## Computed minimum direct gap and effective hole mass, crystals of four elements

Below are 10 crystals of four elements with their minimum direct gap and effective hole mass, all calculated with LDA using CP2K. Before these calculations, the crystal structures were relaxed with r2SCAN. These results say nothing about whether each crystal can be made. Some exist only on paper.

```
crystal,minimum direct gap (eV),hole mass (mₑ)
CdPb4Te4S (R3m),0.6,0.22
MgZn3Cd2O6 (Cm),0.4,0.32
Al3Ga2In3N8 (Pm),1.2,0.46
Sc3Al3In2N8 (Cm),1.8,0.51
Sc4GaIn3N8 (Pm),1.1,0.52
Ti2SnPb3O9 (P4mm),2.0,0.58
Ga3In2B3N8 (Pm),0.6,0.61
MgAl2SnO6 (R32),1.7,0.69
Si3Ge2SnN8 (Pm),2.9,1.20
ScAl4Ga3N8 (Cm),3.1,1.36
```

Where the minimum direct gap is larger, the effective hole mass tends to be larger as well. An exception: Sc3Al3In2N8 has a larger minimum direct gap than Ga3In2B3N8 (1.8 eV against 0.6 eV), and still its effective hole mass of 0.51 mₑ is smaller than that of Ga3In2B3N8, 0.61 mₑ. The 6 crystals that contain nitrogen have a mean effective hole mass of 0.78 mₑ, the others one of 0.45 mₑ. The largest effective hole mass belongs to ScAl4Ga3N8, at 1.36 mₑ, and the smallest effective hole mass to CdPb4Te4S, at 0.22 mₑ.